**Computed density, Young's modulus and longitudinal speed of sound for crystals of space group Pm-3m**

The following table contains calculated values of the density, Young's modulus and longitudinal speed of sound for 13 crystals of space group Pm-3m. The calculations were performed in UPET with PET-OMAD-S.

```
crystal   density (g/cm³)  Young's modulus (GPa)  longitudinal speed of sound (km/s)
ZrTi3N4               6.0                 370.70                                 8.6
ZrTi3C4               5.5                 354.47                                 8.7
Sc3TlC                6.4                 191.51                                 5.7
Sc3InN4               5.5                 333.65                                 8.3
ZrHf3C4              11.3                 373.34                                 6.1
Sr3BiN                5.8                  99.27                                 4.3
Ca3GeN                3.2                 102.95                                 6.0
Rb3LiI4               3.6                  14.87                                 2.3
Sr3CaSe4              4.5                  71.79                                 4.4
Bi                   10.4                  53.88                                 2.7
Sb                    7.0                  79.12                                 3.8
Ba3PbTe4              5.9                  40.52                                 3.0
Sc4SeN3               4.7                 285.49                                 8.3
```

At 11.3 g/cm³, the density of ZrHf3C4 is the highest in this set. That of Ca3GeN, at 3.2 g/cm³, is the lowest. The density and the Young's modulus of these crystals do not appear to be related in any clear way. Separating the 3 crystals that contain carbon from the rest gives mean densities of 7.7 g/cm³ and 5.7 g/cm³, respectively.